### Computed lattice parameter a and maximum zone-centre phonon frequency without LO shift of crystals of the CsCl type

The table below lists the lattice parameter a and maximum zone-centre phonon frequency without LO shift of 7 crystals of the CsCl type, all calculated with SevenNet-0 in SevenNet 0.13.0.

```
crystal	a (Å)	max. phonon at Γ, no LO shift (cm⁻¹)
ThLa	4.07	31
LaIn	3.96	62
YZn	3.58	110
InRh	3.24	149
MgRh	3.13	229
MnRh	3.04	215
NiMo	3.00	159
```

Broadly speaking, crystals whose lattice parameter a is larger mostly have a lower maximum zone-centre phonon frequency without LO shift. This does not hold for MgRh and NiMo. The lattice parameter a of MgRh is larger (3.13 Å against 3.00 Å), but its maximum zone-centre phonon frequency without LO shift of 229 cm⁻¹ is higher than the 159 cm⁻¹ of NiMo. The mean lattice parameter a is 3.14 Å for the 3 crystals that contain rhodium and 3.65 Å for all the others.